# Crystals of space group I4mm: calculated effective electron mass, mean nearest-neighbour distance and minimum direct gap

The table lists the effective electron mass, mean nearest-neighbour distance and minimum direct gap of 6 crystals of space group I4mm, calculated with LDA in CP2K.

```
crystal    electron mass (mₑ)  mean nearest-neighbour distance (Å)  minimum direct gap (eV)
YScInN3                  0.26                                2.238                    0.491
ZnSnO2                   0.24                                2.073                    1.330
CaLaScO4                 0.63                                2.018                    2.024
KNa2CuO2                 0.72                                2.067                    2.195
ZrTiGe2O6                0.42                                1.936                    2.419
LaYMgO4                  0.48                                2.052                    2.731
```

The mean nearest-neighbour distance ranges from 1.936 Å for ZrTiGe2O6 to 2.238 Å for YScInN3. Crystals with a larger minimum direct gap tend to have a smaller mean nearest-neighbour distance. The tendency does not hold for KNa2CuO2 and CaLaScO4. Although KNa2CuO2 has a larger minimum direct gap, 2.195 eV against 2.024 eV, its mean nearest-neighbour distance of 2.067 Å is larger than the 2.018 Å of CaLaScO4.